I run LAK calculations in VASP for 18 crystals that contain gallium, and the table shows the resulting band gaps. I relaxed the crystal structures beforehand with PBE, a different method from the one behind these values. I include the mean atomic mass for comparison, but it comes straight from the formula, not from the calculations.

```
crystal            mean atomic mass (u)  band gap (eV)
Ga2InN3 (Imm2)                    49.38           1.26
Al6GaAs6P (Imm2)                  50.87           2.09
GaInSbP (P3m1)                    84.32           0.00
AlGaIn2P4 (Fmm2)                  56.28           2.13
AlGa2InO6 (R3)                    37.72           3.37
Al2GaSb3 (P3m1)                   81.49           0.94
Ga2In3SbN6 (P3m1)                 57.48           0.00
GaInSb2 (R3m)                    107.02           0.00
Al2Ga3As5 (I-4m2)                 63.77           1.64
CaGa2Sb2 (R-3m)                   84.61           0.00
GaIn2SbN2 (P3m1)                  74.86           0.00
AlGa2Sb3 (P6_3mc)                 88.62           0.59
GaIn4Sb2As3 (R3m)                 99.73           0.00
GaInSb2 (P3m1)                   107.02           0.00
GaNiCuPd (F-43m)                  74.60           0.00
GaAlP2 (R3m)                      39.66           2.33
GaInN2 (Cm)                       53.14           1.01
AlGaIn4As6 (C222)                 83.79           0.72
```

The mean band gap is 1.73 eV among the crystals that contain aluminium (there are 8) and 0.23 eV among the others. Crystals with a higher mean atomic mass mostly have a smaller band gap, though not without exception. AlGaIn4As6 and Ga2In3SbN6 go against this: AlGaIn4As6 has the higher mean atomic mass (83.79 u against 57.48 u), yet its band gap is larger, 0.72 eV against 0.00 eV.